Point defects in crystals that contain titanium: outward shift of the neighbours, maximum shift of a host atom and density of states near the Fermi level

The table gives outward shift of the neighbours, maximum shift of a host atom and density of states near the Fermi level for 7 point defects in crystals that contain titanium, calculated with PBEsol in VASP 6.6.1.

```
crystal	crystal structure	defect	mean outward shift of neighbours (Å)	max. shift of a host atom (Å)	DOS within 0.4 eV of the Fermi level (states/eV per atom)
ZrTi3N4	Pm-3m	Ti vacancy, cell of 31 atoms	0.08	0.1	0.407
TiAl4Ni	Amm2	Al-on-Ni antisite, cell of 36 atoms	0.05	0.2	0.430
TiIrSi2	P2_1/m	Ti-on-Ir antisite, cell of 32 atoms	0.07	0.3	0.564
HfTiN	Cmmm	N vacancy (next to 2 Hf and 4 Ti), cell of 23 atoms	0.04	0.1	0.576
Ti4Nb3Al9	P4/mmm	Al-on-Ti antisite (site 2 of 3), cell of 32 atoms	-0.01	0.1	0.613
TiAl2	Pmmn	Al-on-Ti antisite, cell of 24 atoms	0.01	0.1	0.661
Ti2SiGe	P-6m2	Si vacancy, cell of 35 atoms	-0.16	0.2	0.683
```

The density of states near the Fermi level is highest for the Si vacancy in Ti2SiGe and lowest for the Ti vacancy in ZrTi3N4. As a rule, though not in every case, the crystals with a higher density of states near the Fermi level have a smaller outward shift of the neighbours. The Ti-on-Ir antisite in TiIrSi2 and the Al-on-Ni antisite in TiAl4Ni go against this tendency. The density of states near the Fermi level of the Ti-on-Ir antisite in TiIrSi2 is 0.564 states/eV per atom and that of the Al-on-Ni antisite in TiAl4Ni is 0.430 states/eV per atom, but the outward shift of the neighbours of the Ti-on-Ir antisite in TiIrSi2, 0.07 Å, is larger than that of the Al-on-Ni antisite in TiAl4Ni, 0.05 Å.